Calculated formation energy and Debye temperature of crystals that contain indium

The table lists the formation energy and Debye temperature of 17 crystals that contain indium. All values were calculated with PET-MAD-S 1.6 in UPET.

| crystal | structure | formation energy (eV/atom) | elastic Debye temperature (K) |
|---|---|---|---|
| Sc6AlInN8 | Cm | −1.8012 | 820.0 |
| ScAl2InN4 | R-3m | −1.1880 | 797.4 |
| Sc2AlInN4 | Pmmm | −1.3675 | 774.3 |
| Sc3AlInN5 | P2/m | −1.5501 | 773.8 |
| ScInN2 | Pmmm | −1.0739 | 627.9 |
| ScGaIn4N6 | Cm | −0.4902 | 419.2 |
| ScTaInC | P3m1 | −0.6357 | 354.6 |
| AlInS3 | P6_3/mmc | −0.9407 | 353.9 |
| Ga4In4As3P5 | P1 | −0.4064 | 315.3 |
| Zr2TiIn | P4/mmm | −0.1777 | 268.0 |
| Sr4Al3InSn4 | P3m1 | −0.5469 | 247.8 |
| InAs | zinc blende | −0.3783 | 224.6 |
| InCu2Au | P4/mmm | −0.0442 | 219.7 |
| GaIn2Sb3 | P3m1 | −0.2187 | 210.5 |
| In4Sb3As | P-4m2 | −0.2592 | 206.4 |
| In2CuAg | Pmm2 | 0.0794 | 190.6 |
| InCuAu | Imma | −0.0421 | 172.1 |

The formation energy is highest for In2CuAg and lowest for Sc6AlInN8. The two values are 0.0794 eV/atom and −1.8012 eV/atom. A higher Debye temperature usually goes with a lower formation energy in this table. ScAl2InN4 goes against this. Its Debye temperature is higher than that of Sc3AlInN5 (797.4 K against 773.8 K). Yet its formation energy is higher (−1.1880 eV/atom against −1.5501 eV/atom). Split the table by whether the crystals contain nitrogen. The 6 that do have a mean formation energy of −1.2451 eV/atom. The others have −0.3246 eV/atom.